Let's look at 7 crystals of three elements. We use the unnamed code with r2SCAN to calculate their formation energy, volume per atom and density, and the table sums them up. The mean atomic mass in the table doesn't come from the calculations. We get it straight from the formula.

```json
[
  {"crystal": "Ga2SbAs", "structure": "P3m1", "formation energy (eV/atom)": -0.2933, "mean atomic mass (u)": 84.03, "volume per atom (Å³)": 25.78, "density (g/cm³)": 5.4},
  {"crystal": "Zr2Se3S", "structure": "P2_1", "formation energy (eV/atom)": -1.5333, "mean atomic mass (u)": 75.24, "volume per atom (Å³)": 22.79, "density (g/cm³)": 5.5},
  {"crystal": "Al6NiAg3", "structure": "P-3m1", "formation energy (eV/atom)": -0.1076, "mean atomic mass (u)": 54.42, "volume per atom (Å³)": 16.54, "density (g/cm³)": 5.5},
  {"crystal": "PdPt3Si8", "structure": "C2/m", "formation energy (eV/atom)": -0.3582, "mean atomic mass (u)": 76.36, "volume per atom (Å³)": 15.94, "density (g/cm³)": 8.0},
  {"crystal": "VMoGe4", "structure": "Cmme", "formation energy (eV/atom)": -0.0921, "mean atomic mass (u)": 72.90, "volume per atom (Å³)": 14.77, "density (g/cm³)": 8.2},
  {"crystal": "TiNb2N3", "structure": "Cmcm", "formation energy (eV/atom)": -1.4717, "mean atomic mass (u)": 45.95, "volume per atom (Å³)": 10.28, "density (g/cm³)": 7.4},
  {"crystal": "TiTaN2", "structure": "P4/mmm", "formation energy (eV/atom)": -1.4998, "mean atomic mass (u)": 64.21, "volume per atom (Å³)": 10.10, "density (g/cm³)": 10.6}
]
```

Ga2SbAs has the largest volume per atom in the table, 25.78 Å³, and TiTaN2 has the smallest, 10.10 Å³. When the density goes up, the volume per atom mostly goes down. Not every pair follows it. PdPt3Si8 has a density of 8.0 g/cm³ and TiNb2N3 one of 7.4 g/cm³, but the volume per atom of PdPt3Si8 is 15.94 Å³, which is larger than the 10.28 Å³ of TiNb2N3. Heavier atoms explain it. PdPt3Si8 averages 76.36 u per atom and TiNb2N3 averages 45.95 u. With density equal to mean atomic mass over volume per atom, that is enough to make PdPt3Si8 denser, even though its atoms have more room.